Below are band gaps for 17 crystals of space group P3m1. These are calculated values, obtained with PBE0 in VASP. Relaxation of the structures was done earlier with PBEsol, not with the method used here. Unlike the other columns, the mean atomic mass follows directly from the formula.

| crystal | mean atomic mass (u) | band gap (eV) |
|---|---|---|
| In4SbAs3 | 100.73 | 0.590 |
| ZnHgO2 | 74.49 | 0.641 |
| Zn3HgTe2SeS | 95.37 | 0.883 |
| CdHgTeSe | 129.89 | 1.133 |
| SiGe5 | 65.21 | 1.645 |
| B2PN | 16.65 | 1.730 |
| Ce2AsN | 92.29 | 1.742 |
| MgHg3S4 | 94.29 | 1.762 |
| Zn4TeSeS2 | 66.53 | 1.998 |
| GaBPN | 31.38 | 2.157 |
| Ga6AsP5 | 54.01 | 2.737 |
| Sc2CS | 33.50 | 2.790 |
| YScInN3 | 48.45 | 2.958 |
| Al2InN3 | 35.13 | 3.022 |
| Sc2AlInN4 | 35.97 | 3.525 |
| ScAl2N3 | 23.49 | 4.941 |
| CsRbZrF6 | 47.07 | 10.030 |

The largest band gap is found for CsRbZrF6, with 10.030 eV. The smallest is found for In4SbAs3, with 0.590 eV. In most cases, the crystal with the larger band gap has the lower mean atomic mass.

An exception: YScInN3 has a larger band gap than B2PN (2.958 eV against 1.730 eV), yet its mean atomic mass of 48.45 u is higher than the 16.65 u of B2PN. Another case is CsRbZrF6 compared with GaBPN. CsRbZrF6 has the larger band gap of the two, 10.030 eV, while GaBPN has 2.157 eV. However, the mean atomic mass of CsRbZrF6 is 47.07 u, which is higher than the value for GaBPN, 31.38 u.